**Calculated maximum gap near the Fermi level and distance to the site's neighbours of point defects in crystals that contain titanium**

Calculations with LDA in VASP 6.6.1 gave the maximum gap near the Fermi level and distance to the site's neighbours of 6 point defects in crystals that contain titanium. The table shows the results.

| crystal | crystal structure | defect | max. gap near the Fermi level (eV) | mean distance to neighbours (Å) |
|---|---|---|---|---|
| Mg2TiGeO6 | R3 | Bi-doped, cell of 40 atoms | 1.61 | 2.20 |
| TiGeC2 | P6_3mc | In-doped, cell of 32 atoms | 0.65 | 2.17 |
| HfTiO4 | P-42_1m | Zr-doped, cell of 24 atoms | 2.42 | 2.07 |
| TiSiN2O | P2_1 | 25% Sc | 2.53 | 2.02 |
| HfTi3O8 | P2/m | 6.25% N | 1.67 | 2.02 |
| ZrTi3O8 | Pm | 12.5% F | 3.32 | 1.92 |

There is an inverse trend between the maximum gap near the Fermi level and the distance to the site's neighbours. Crystals with a larger maximum gap near the Fermi level mostly show a smaller distance to the site's neighbours. An exception is Bi-doped Mg2TiGeO6. Its maximum gap near the Fermi level of 1.61 eV is larger than the 0.65 eV of In-doped TiGeC2. Its distance to the site's neighbours of 2.20 Å is larger than the 2.17 Å of In-doped TiGeC2.